The maximum shift of a host atom and defect formation energy below were calculated for 9 point defects in crystals that contain calcium with PET-OMat-S, using UPET.

| crystal | crystal structure | defect | max. shift of a host atom (Å) | defect formation energy (eV) |
|---|---|---|---|---|
| CaF2 | fluorite | F vacancy, cell of 23 atoms | 0.02 | 0.883 |
| CaMgNi4 | F-43m | Ni-on-Mg antisite, cell of 24 atoms | 0.08 | 1.498 |
| Ca3La3Pb2 | R-3m | Ca-on-La antisite, cell of 32 atoms | 0.08 | 0.158 |
| Ca3Zn2Cu2P4 | P-3m1 | Ca-on-Zn antisite, cell of 44 atoms | 0.18 | -0.185 |
| CaMg4Hf | P-6m2 | Mg vacancy (site 2 of 3), cell of 35 atoms | 0.22 | 0.689 |
| CaGa2P2 | P6_3/mmc | H interstitial, cell of 31 atoms | 0.26 | 0.952 |
| Ca4In4SbAs3 | R3m | As vacancy, cell of 23 atoms | 0.45 | 2.252 |
| CaZrPt6 | P4/mmm | Pt interstitial, cell of 33 atoms | 1.13 | 3.137 |
| CaSO4 | P6_222 | S vacancy, cell of 35 atoms | 2.70 | 8.857 |

In most cases, a crystal with a higher defect formation energy also has a larger maximum shift of a host atom. One exception is the F vacancy in CaF2 compared with the Ca-on-Zn antisite in Ca3Zn2Cu2P4: a higher defect formation energy (0.883 eV against -0.185 eV), but a smaller maximum shift of a host atom (0.02 Å against 0.18 Å). The Ni-on-Mg antisite in CaMgNi4 also deviates. Its defect formation energy of 1.498 eV is higher than the 0.689 eV of the Mg vacancy in CaMg4Hf, but its maximum shift of a host atom of 0.08 Å is smaller than the 0.22 Å of the Mg vacancy in CaMg4Hf. The largest maximum shift of a host atom belongs to the S vacancy in CaSO4 at 2.70 Å, the smallest maximum shift of a host atom to the F vacancy in CaF2 at 0.02 Å.